Substitution energy, change in volume per atom and distance to the site's neighbours for tellurium-doped crystals

Each of the 13 tellurium-doped crystals below appears with its substitution energy, change in volume per atom and distance to the site's neighbours, computed with PET-MAD-S 1.6 in UPET 0.3.1.

```
crystal      crystal structure                      defect  substitution energy (eV)  change in volume (%)  mean distance to neighbours (Å)
La6Bi3SbAs2               C2/m  Te-doped, cell of 36 atoms                     -1.76                 -0.20                             3.34
Ga4In2Sb5P                  Pm  Te-doped, cell of 24 atoms                     -0.16                  0.85                             2.79
In2SbAs                   P4mm  Te-doped, cell of 32 atoms                     -0.14                  1.24                             2.66
GaIn3As4                   R3m  Te-doped, cell of 32 atoms                     -0.05                  1.81                             2.81
Sb                        R-3m  Te-doped, cell of 32 atoms                      0.19                 -0.24                             3.27
In3AgP2Se2               P-4m2  Te-doped, cell of 32 atoms                      0.21                  2.39                             2.85
AlIn4P5                    I-4  Te-doped, cell of 30 atoms                      0.21                  2.23                             2.85
Al2AsP                      Cm  Te-doped, cell of 48 atoms                      0.29                  1.08                             2.67
Cd3SeS2                     Cm  Te-doped, cell of 36 atoms                      0.58                  1.16                             2.77
BaS2                      C2/c  Te-doped, cell of 24 atoms                      0.79                  2.48                             2.45
La2SeS                  P4/mmm  Te-doped, cell of 32 atoms                      1.27                  2.08                             3.18
InBr                      Cmcm  Te-doped, cell of 24 atoms                      1.29                 -1.44                             3.14
CdS                   wurtzite  Te-doped, cell of 48 atoms                      3.56                  1.43                             2.84
```

The substitution energy ranges from -1.76 eV for Te-doped La6Bi3SbAs2 to 3.56 eV for Te-doped CdS. Between change in volume per atom and substitution energy, the table shows no evident trend. Taking only the 4 crystals that contain sulfur, the mean substitution energy comes to 1.55 eV. The remaining crystals give 0.01 eV. All defects here carry no charge. Their energies refer to atoms exchanged with the pure elements.